## Computed volume per atom and density of elemental crystals

We compute the volume per atom and density of 9 elemental crystals with r2SCAN+rVV10, using VASP 6.6.1, and collect the results in the table.

```
crystal,structure,volume per atom (Å³),density (g/cm³)
Al,P-1,16.1,2.8
Ca,Pm-3m,41.9,1.6
Si,I4_1/amd,15.2,3.1
Mg,C2/m,22.5,1.8
Rh,bcc,14.0,12.2
Au,bcc,17.4,18.8
Ti,P6/mmm,16.9,4.7
Mg,hcp,22.3,1.8
Os,hcp,14.0,22.6
```

Crystals with a larger volume per atom mostly have a lower density. One exception involves Au and Si. The volume per atom of Au is larger (17.4 Å³ against 15.2 Å³), but its density is higher (18.8 g/cm³ against 3.1 g/cm³).

Density divides mean atomic mass by volume per atom. For Au the mean atomic mass is 197.0 u, for Si it is 28.1 u, and this heavier mass makes Au the denser of the two even though its volume per atom is larger. At 22.6 g/cm³, the density of Os exceeds that of every other crystal here, and at 1.6 g/cm³, the density of Ca falls below all the rest.